### The formation energy, Young's modulus, volume per atom and density of crystals of space group R3m

The formation energy, Young's modulus, volume per atom and density of 7 crystals of space group R3m are listed below. They were computed with VASP 6.6.1, using SG4.

| crystal | formation energy (eV/atom) | Young's modulus (GPa) | volume per atom (Å³) | density (g/cm³) |
|---|---|---|---|---|
| InCdAsTe | -0.20 | 49 | 31.0 | 5.75 |
| GaHgSbSe | -0.17 | 58 | 28.6 | 6.84 |
| Ga2In5As7 | -0.16 | 71 | 26.6 | 5.53 |
| GaHgSbTe | -0.09 | 54 | 31.2 | 6.91 |
| AlTlAsP | -0.06 | 80 | 24.7 | 5.67 |
| Ga2In5N7 | -0.04 | 151 | 14.3 | 6.74 |
| Ga2In5Sb7 | -0.01 | 54 | 32.8 | 5.66 |

The Young's modulus of Ga2In5N7 is 151 GPa, the highest in the table. The Young's modulus of InCdAsTe is 49 GPa, the lowest. Crystals with a larger volume per atom mostly have a lower Young's modulus. There are exceptions.

Compare Ga2In5Sb7 with InCdAsTe. The volume per atom is larger for Ga2In5Sb7 (32.8 Å³) than for InCdAsTe (31.0 Å³). Still, the Young's modulus of Ga2In5Sb7 is higher, at 54 GPa against 49 GPa. The 3 crystals that contain antimony have a mean Young's modulus of 55 GPa. For the others, the mean is 88 GPa.